### Computed bulk modulus, density and mean nearest-neighbour distance for crystals with the cubic Laves structure that contain platinum

The following table holds bulk modulus, density and mean nearest-neighbour distance of 6 crystals with the cubic Laves structure that contain platinum, as computed with r2SCAN in GPAW. The mean atomic mass follows from the formula of each crystal and is no output of the calculations.

```
crystal	bulk modulus (GPa)	density (g/cm³)	mean nearest-neighbour distance (Å)	mean atomic mass (u)
BaPt2	113	13.54	3.00	175.83
SrPt2	128	13.18	2.93	159.26
NaPt2	131	12.91	2.81	137.72
LaPt2	153	14.61	2.93	176.36
MgPt2	165	13.28	2.79	138.16
YPt2	173	14.18	2.86	159.69
```

We see a general tendency for a larger mean nearest-neighbour distance to go with a higher mean atomic mass. BaPt2 and LaPt2 do not fit the tendency. With the larger mean nearest-neighbour distance (3.00 Å against 2.93 Å), BaPt2 still has the lower mean atomic mass (175.83 u against 176.36 u). For the mean nearest-neighbour distance, BaPt2 leads the table with 3.00 Å, and MgPt2 comes last with 2.79 Å.